## Longitudinal speed of sound, volume per atom and shear modulus of crystals that contain aluminium

I used UPET with PET-OMat-S+D3(BJ) to calculate the longitudinal speed of sound, volume per atom and shear modulus of 11 crystals that contain aluminium, and the table lists the results.

```
crystal	structure	longitudinal speed of sound (km/s)	volume per atom (Å³)	shear modulus (GPa)
AlGaRu	Fdd2	6.110	13.75	92
ScAlN2	Pmmn	10.283	9.79	162
AlInBiP	R3m	3.910	28.66	25
InAlN2	P-4m2	6.963	12.84	79
Al3In3SbAs3P2	P31m	4.792	25.46	31
AlSb	zinc blende	4.643	29.13	28
AlGa5As2P4	Cm	5.696	21.03	46
Al2InAs2N	I-4m2	5.230	19.03	34
Al2PBrCl2	P2/m	3.211	26.18	8
Cs2NaAlCl6	Fm-3m	3.654	27.05	14
Al5AsP4	Imm2	7.349	20.72	45
```

A higher shear modulus usually goes with a smaller volume per atom in this table. AlSb does not fit this tendency: its shear modulus is higher than that of Al2PBrCl2 (28 GPa against 8 GPa), yet its volume per atom is larger (29.13 Å³ against 26.18 Å³). AlGa5As2P4 and Al2InAs2N also depart from the tendency. Although the shear modulus of AlGa5As2P4 is higher, at 46 GPa compared with 34 GPa for Al2InAs2N, its volume per atom (21.03 Å³) is larger than that of Al2InAs2N (19.03 Å³).